**Distance to the site's neighbours and substitution energy of point defects in crystals that contain zinc**

The following table contains calculated distance to the site's neighbours and substitution energy for 7 point defects in crystals that contain zinc. All calculations used AM05 and were run in SIESTA 5.4.2.

| crystal | crystal structure | defect | mean distance to neighbours (Å) | substitution energy (eV) |
|---|---|---|---|---|
| ZnO | zinc blende | Pt-doped, cell of 32 atoms | 2.1622 | 5.6 |
| ZnBeO2 | I-42d | Bi-doped, cell of 32 atoms | 2.2512 | 4.8 |
| SrZn2P2 | P-3m1 | Au-doped, cell of 30 atoms | 2.5457 | 0.8 |
| ZnCd5Se6 | R3 | Al-doped, cell of 24 atoms | 2.4715 | 0.6 |
| ZnCd2Te3 | P3m1 | Li-doped, cell of 24 atoms | 2.7438 | -0.4 |
| MgZn2CdO4 | Pmm2 | Ga-doped, −3% biaxial strain in the (100) plane, cell of 32 atoms | 1.8859 | -1.7 |
| Cu2ZnSnS4 | I-4 | Lu-doped, cell of 32 atoms | 2.5218 | -2.8 |

Pt-doped ZnO shows the highest substitution energy of all entries, 5.6 eV. At the other end of the range lies Lu-doped Cu2ZnSnS4, with -2.8 eV. For the crystals considered here, knowing the distance to the site's neighbours gives little indication of the substitution energy. Although the distance to the site's neighbours is nearly identical for Au-doped SrZn2P2 (2.5457 Å) and Lu-doped Cu2ZnSnS4 (2.5218 Å), their substitution energies differ markedly, at 0.8 eV and -2.8 eV. The 3 crystals that contain oxygen have a mean substitution energy of 2.9 eV, compared with -0.4 eV for the remainder. Only neutral defects were treated, with the pure elements taken as the source and sink of exchanged atoms.